The table below lists the effective electron mass and Poisson's ratio of 13 crystals that contain chlorine, calculated with PBE in the unnamed plane-wave code.

```
crystal                electron mass (mₑ)  Poisson's ratio
GaAgAsCl (I2_12_12_1)               0.100             0.26
Cd2AgCCl (Imma)                     0.238             0.35
SrHgPCl (Pmm2)                      0.303             0.29
NaCuCl2 (P3m1)                      0.335             0.44
RbCl (rock salt)                    0.439             0.27
LiAgCl2 (Pmn2_1)                    0.440             0.39
Na3LiH8Cl4O4 (C2/m)                 0.462             0.27
Sr2SiN2Cl2 (C2/m)                   0.462             0.32
NaLiH4Cl2O2 (Cmcm)                  0.468             0.27
LiGaAsCl (I2_12_12_1)               0.528             0.31
BaCa3Cl4F4 (I4mm)                   0.690             0.34
BaCaNCl (R3m)                       0.707             0.29
SrPbCl4 (R-3m)                      0.775             0.35
```

- At 0.775 mₑ, SrPbCl4 has the largest effective electron mass in the table, and GaAgAsCl, at 0.100 mₑ, has the smallest.
- Within this set, the effective electron mass does not follow the Poisson's ratio in any recognizable way.
- For the 3 crystals that contain silver, the mean effective electron mass comes to 0.259 mₑ, whereas the other crystals average 0.517 mₑ.